Calculated minimum direct gaps of 12 crystals that contain silver are given below. Method: LDA. Program: GPAW 26.7.0. Before these calculations, all structures had been relaxed with PBEsol. Mean atomic mass is fixed by the formula and is not a calculated quantity.

```
crystal     structure  mean atomic mass (u)  minimum direct gap (eV)
GaCd2AgS4      Pmn2_1                 66.33                    0.890
AgHF2            R-3m                 36.72                    1.227
MgAgBO3      P6_3/mmc                 31.83                    1.326
Ag6AsPS6           R3                 67.53                    1.465
Ag5PS4Cl2        Amm2                 64.12                    1.497
Al2Ag2SeS3         C2                 55.61                    1.508
MgAg2SiS4         I-4                 49.55                    1.786
RbAg2I3          Cmcm                113.65                    1.948
CsAg2I3          Cmcm                121.56                    2.107
AgAsF4         Pmn2_1                 43.13                    2.175
LiTaNbAgO6         R3                 48.47                    2.519
YAgO2        P6_3/mmc                 57.19                    2.874
```

Mean atomic mass and minimum direct gap show no clear relation in this table. Minimum direct gap: maximum 2.874 eV (YAgO2), minimum 0.890 eV (GaCd2AgS4).